**Computed maximum zone-centre phonon frequency without LO shift and longitudinal speed of sound for a set of crystals that contain silicon**

The table lists the maximum zone-centre phonon frequency without LO shift and longitudinal speed of sound of 13 crystals that contain silicon, which I calculated with PET-OMAD-S in UPET.

| crystal | structure | max. phonon at Γ, no LO shift (cm⁻¹) | longitudinal speed of sound (km/s) |
|---|---|---|---|
| Ti3VSi8 | Pmm2 | 469.54 | 7.9 |
| Mo2Si3Ge | Aem2 | 395.17 | 7.5 |
| Ti3WSi4 | Pm | 461.26 | 6.9 |
| Si2Ge2C | Cm | 657.40 | 6.8 |
| HfNb3Si2C6 | P3m1 | 827.79 | 6.6 |
| W2Si3Ge | Cm | 409.11 | 6.3 |
| HfTa3Si8 | Amm2 | 461.83 | 5.4 |
| SrZnPdSi2 | I-4m2 | 362.56 | 5.2 |
| Hf2TaNbSi4 | Pmmm | 369.94 | 4.9 |
| HfPtSi | Pnma | 381.21 | 4.7 |
| Pt4Si3Ge | Pmc2_1 | 407.54 | 4.5 |
| CaCu2SiTe4 | I-42m | 355.68 | 3.3 |
| SiPb2 | fluorite | 155.86 | 2.4 |

At the top of the range in longitudinal speed of sound is Ti3VSi8 with 7.9 km/s, at the bottom SiPb2 with 2.4 km/s. In general, where the maximum zone-centre phonon frequency without LO shift is higher, the longitudinal speed of sound tends to be higher too.

An exception to this tendency: HfTa3Si8 has a maximum zone-centre phonon frequency without LO shift of 461.83 cm⁻¹, above the 395.17 cm⁻¹ of Mo2Si3Ge, but its longitudinal speed of sound (5.4 km/s) is lower than that of Mo2Si3Ge (7.5 km/s). The maximum zone-centre phonon frequency without LO shift hardly separates Ti3VSi8 (469.54 cm⁻¹) from HfTa3Si8 (461.83 cm⁻¹), but the longitudinal speed of sound does, at 7.9 km/s and 5.4 km/s.

Some of these crystals exist only on paper, and calculations like these do not tell whether all of them can be made.